The table holds 8 crystals of the NiAs type with their density of states near the Fermi level and lattice parameter a, all calculated with PBEsol using GPAW 26.7.0.

```json
[
  {"crystal": "TaGe", "DOS within 0.2 eV of the Fermi level (states/eV per atom)": 0.5, "a (Å)": 3.046},
  {"crystal": "PdBi", "DOS within 0.2 eV of the Fermi level (states/eV per atom)": 0.5, "a (Å)": 4.246},
  {"crystal": "MoC", "DOS within 0.2 eV of the Fermi level (states/eV per atom)": 0.4, "a (Å)": 2.925},
  {"crystal": "TiN", "DOS within 0.2 eV of the Fermi level (states/eV per atom)": 0.4, "a (Å)": 2.914},
  {"crystal": "PtSi", "DOS within 0.2 eV of the Fermi level (states/eV per atom)": 0.4, "a (Å)": 3.712},
  {"crystal": "TaP", "DOS within 0.2 eV of the Fermi level (states/eV per atom)": 0.3, "a (Å)": 3.262},
  {"crystal": "TaAs", "DOS within 0.2 eV of the Fermi level (states/eV per atom)": 0.3, "a (Å)": 3.342},
  {"crystal": "GeTe", "DOS within 0.2 eV of the Fermi level (states/eV per atom)": 0.2, "a (Å)": 4.089}
]
```

PdBi has the largest lattice parameter a in the table (4.246 Å), and TiN has the smallest lattice parameter a (2.914 Å). The lattice parameter a does not follow the density of states near the Fermi level in any obvious way here.